On the volume per atom and density of crystals of space group R-3m

For 7 crystals of space group R-3m, the table gives the volume per atom and density as calculated with PBE in VASP.

```
crystal    volume per atom (Å³)  density (g/cm³)
Li3YPdIr3                  15.2             10.8
TaN                        10.8             15.0
Ba2Br                      48.9              4.0
Nb3As2                     18.5              7.7
AlNi3                      11.5              7.3
KBr                        33.1              3.0
AlBAs2                     16.6              4.7
```

Crystals with a larger volume per atom tend to have a lower density, though not without exception. Li3YPdIr3 and AlNi3 go against this tendency: Li3YPdIr3 has the larger volume per atom of the two (15.2 Å³ against 11.5 Å³), yet its density, 10.8 g/cm³, is higher than that of AlNi3, 7.3 g/cm³. The mean atomic mass of Li3YPdIr3 is 99.10 u, while that of AlNi3 is 50.77 u. This difference outweighs the larger volume per atom of Li3YPdIr3 and makes it the denser crystal. The density ranges from 3.0 g/cm³ for KBr to 15.0 g/cm³ for TaN.